Below are the Fermi velocity and density of states near the Fermi level of 12 crystals that contain platinum. The values come from PBE calculations done in GPAW, not from measurement. The relaxation of the structures was carried out with PBEsol, before the calculations reported here. The column with the mean atomic mass needs no calculation, since the formula fixes it.

<table>
<tr><th>crystal</th><th>structure</th><th>mean Fermi velocity (×10⁵ m/s)</th><th>mean atomic mass (u)</th><th>DOS within 0.2 eV of the Fermi level (states/eV per atom)</th></tr>
<tr><td>InCuPt</td><td>half-Heusler</td><td>9.7</td><td>124.48</td><td>0.4</td></tr>
<tr><td>Cu2AgPt</td><td>C2/m</td><td>7.2</td><td>107.51</td><td>0.4</td></tr>
<tr><td>NiPtSi2</td><td>P4mm</td><td>5.6</td><td>77.49</td><td>0.3</td></tr>
<tr><td>NiPtMo</td><td>Imm2</td><td>4.2</td><td>116.57</td><td>0.7</td></tr>
<tr><td>TaAl2Pt</td><td>I4/mmm</td><td>3.6</td><td>107.50</td><td>0.6</td></tr>
<tr><td>NiPt</td><td>R-3m</td><td>3.4</td><td>126.89</td><td>1.4</td></tr>
<tr><td>PtRuSiGe</td><td>P4mm</td><td>3.3</td><td>99.22</td><td>0.6</td></tr>
<tr><td>PdPt2</td><td>Immm</td><td>3.3</td><td>165.53</td><td>1.8</td></tr>
<tr><td>Ti2PdPt</td><td>Pmm2</td><td>3.1</td><td>99.31</td><td>1.1</td></tr>
<tr><td>MnFeNiPt</td><td>Pmmm</td><td>3.0</td><td>91.14</td><td>1.1</td></tr>
<tr><td>Ni2Pt</td><td>I4/mmm</td><td>2.9</td><td>104.16</td><td>1.5</td></tr>
<tr><td>MnCoPdPt</td><td>Pmmm</td><td>2.7</td><td>103.84</td><td>1.1</td></tr>
</table>

As a rule, the density of states near the Fermi level tends to be lower where the Fermi velocity is higher. An example that does not fit is PdPt2, whose Fermi velocity (3.3 ×10⁵ m/s) is higher than that of MnCoPdPt (2.7 ×10⁵ m/s), although its density of states near the Fermi level (1.8 states/eV per atom) is higher than that of MnCoPdPt (1.1 states/eV per atom).